## Computed shear modulus, elastic constant C13 and elastic constant C12 across crystals that contain tin

None of the values below were measured. The shear modulus, elastic constant C13 and elastic constant C12 of these 14 crystals that contain tin were calculated with PET-OMat-S in UPET.

| crystal | shear modulus (GPa) | C13 (GPa) | C12 (GPa) |
|---|---|---|---|
| GeSnC14 (P-42m) | 244.0 | 151.9 | 145.6 |
| Fe6GeSnC2 (P4/mmm) | 109.4 | 104.6 | 122.3 |
| Fe8Si6GeSn (R3) | 105.7 | 104.7 | 109.6 |
| ZnGa2SnN4 (I-42m) | 84.1 | 112.7 | 110.6 |
| MnCo2RuSn2 (P-3m1) | 64.3 | 109.0 | 114.4 |
| Si3Ge3SnC (R3m) | 45.8 | 35.6 | 50.1 |
| Si3Sn2C (P3m1) | 40.7 | 41.6 | 43.3 |
| Lu2Pd2Sn (P4/mbm) | 36.8 | 70.6 | 73.0 |
| CuAuSn2 (P-31m) | 34.3 | 46.1 | 45.9 |
| Ge2SnTe2Se (P-3m1) | 26.4 | 36.1 | 21.9 |
| VGeSnC (P-4m2) | 17.6 | 81.7 | 43.2 |
| CdSnSbN (P3m1) | 15.5 | 28.9 | 29.8 |
| CuAgAu3Sn3 (P3m1) | 15.3 | 57.9 | 70.8 |
| Cs2SnPCl (P-6m2) | 4.2 | 4.0 | 24.9 |

GeSnC14 tops the list for shear modulus with 244.0 GPa, while Cs2SnPCl comes last with 4.2 GPa. By and large, the higher the elastic constant C12, the higher the shear modulus. The tendency has exceptions, among them CuAgAu3Sn3 and Si3Sn2C. Although the elastic constant C12 of CuAgAu3Sn3 is higher, at 70.8 GPa against 43.3 GPa, its shear modulus is lower: 15.3 GPa against 40.7 GPa. The 6 crystals that contain germanium have a mean shear modulus of 91.5 GPa, the others one of 36.9 GPa.